Computed values of density, maximum zone-centre phonon frequency without LO shift, Young's modulus and bulk modulus: crystals that contain iridium

For each of 12 crystals that contain iridium, the table gives density, maximum zone-centre phonon frequency without LO shift, Young's modulus and bulk modulus. The values come from calculations with MACE-MPA-0, carried out in MACE.

```
crystal            density (g/cm³)  max. phonon at Γ, no LO shift (cm⁻¹)  Young's modulus (GPa)  bulk modulus (GPa)
NiIrSi2 (Pmn2_1)              9.48                                   439                 225.92              191.23
PdIr3SiGe3 (Pm)              12.28                                   363                 178.54              163.96
Hf2NbIrO8 (Cmm2)              8.66                                   700                 207.07              214.37
Al3NiIrRu (P4mm)              9.12                                   360                 273.59              197.65
MgMn5Ir2 (Amm2)              10.51                                   329                 132.02               90.34
CoIrGe2 (P2_1)               11.86                                   276                 141.12              123.10
Co2Ir (CdI2 type)            13.79                                   236                 349.28              257.96
NiIr4Si10 (I4/m)              8.06                                   360                  96.59              181.17
IrRu5 (R32)                  13.82                                   213                 561.31              376.97
Al4CoCu2Ir (Cmm2)             7.76                                   471                 230.36              172.24
Co3Ir2Si10 (C2/m)             6.65                                   373                 120.86              177.80
Co2PtIrSi4 (Pm)               9.62                                   400                 225.37              188.56
```

Co3Ir2Si10 has the lowest density in the table, at 6.65 g/cm³. The highest density, 13.82 g/cm³, is found for IrRu5. Crystals with a higher maximum zone-centre phonon frequency without LO shift tend to have a lower density. An exception is Co2PtIrSi4: its maximum zone-centre phonon frequency without LO shift is higher than that of NiIr4Si10 (400 cm⁻¹ against 360 cm⁻¹), but its density is higher (9.62 g/cm³ against 8.06 g/cm³). Maximum zone-centre phonon frequency without LO shift: 700 cm⁻¹ (Hf2NbIrO8) against 373 cm⁻¹ (Co3Ir2Si10). Density: 8.66 g/cm³ (Hf2NbIrO8) against 6.65 g/cm³ (Co3Ir2Si10). Here too the maximum zone-centre phonon frequency without LO shift of Hf2NbIrO8 is higher and its density is higher, contrary to the tendency.